**A computational survey of formation energy, density of states near the Fermi level and mean nearest-neighbour distance in crystals of two elements**

This table collects rev-vdW-DF2 results for the formation energy, density of states near the Fermi level and mean nearest-neighbour distance of 9 crystals of two elements. I performed the calculations with Quantum ESPRESSO 7.5.

| crystal | structure | formation energy (eV/atom) | DOS within 0.2 eV of the Fermi level (states/eV per atom) | mean nearest-neighbour distance (Å) |
|---|---|---|---|---|
| HgI | zinc blende | -0.133 | 0.8 | 3.1200 |
| TiTe2 | P6_3mc | -0.724 | 0.5 | 2.7644 |
| YCl | R-3m | -1.615 | 1.7 | 2.7641 |
| GeS | NiAs type | -0.262 | 0.1 | 2.7365 |
| GeSe | zinc blende | 0.045 | 0.2 | 2.7276 |
| GePb | R-3m | 0.171 | 0.5 | 2.7263 |
| TiW4 | R-3m | -0.113 | 0.4 | 2.7191 |
| TaS2 | R3m | -1.200 | 0.6 | 2.4752 |
| VS2 | CdI2 type | -1.049 | 0.7 | 2.3444 |

I find the largest mean nearest-neighbour distance for HgI and the smallest for VS2, at 3.1200 Å and 2.3444 Å respectively. Within this table, the density of states near the Fermi level and the mean nearest-neighbour distance appear to be unrelated.